**Calculated elastic constant C11, elastic constant C12 and lattice parameter a of crystals of space group P3m1 that contain bromine**

What follows is a set of 16 crystals of space group P3m1 that contain bromine, with the elastic constant C11, elastic constant C12 and lattice parameter a of each worked out by calculation with PBE+D3(BJ) in VASP 6.6.1.

| crystal | C11 (GPa) | C12 (GPa) | a (Å) |
|---|---|---|---|
| TiPBr | 112.8 | 23 | 3.491 |
| Zn2BrN | 133.4 | 56 | 3.501 |
| PtPBr | 117.4 | 42 | 3.504 |
| Zn2BrCl3 | 72.0 | 31 | 3.606 |
| PtAsBr | 104.2 | 39 | 3.627 |
| Mg2BrCl3 | 70.6 | 19 | 3.668 |
| ZrAsBr | 91.4 | 20 | 3.769 |
| Cd2BrCl3 | 53.6 | 21 | 3.894 |
| Mg2IBr3 | 58.5 | 16 | 3.903 |
| Zn2PBr | 94.5 | 48 | 3.983 |
| Ca2BrCl3 | 46.9 | 12 | 4.113 |
| NaInBr4 | 37.0 | 18 | 4.153 |
| Ca2I3Br | 32.2 | 10 | 4.387 |
| Sn2I3Br | 27.2 | 11 | 4.430 |
| Pb2I3Br | 25.3 | 11 | 4.523 |
| Sr2I3Br | 25.2 | 10 | 4.696 |

As a loose trend, the elastic constant C11 is higher in those crystals whose elastic constant C12 is higher. The trend is not without exceptions. The elastic constant C12 of Cd2BrCl3 is higher than that of Mg2BrCl3, 21 GPa compared with 19 GPa, but the elastic constant C11 of Cd2BrCl3 is lower: 53.6 GPa against 70.6 GPa. If the table is split in two, the 3 crystals that contain zinc average 45 GPa in elastic constant C12, while the remaining ones average 19 GPa.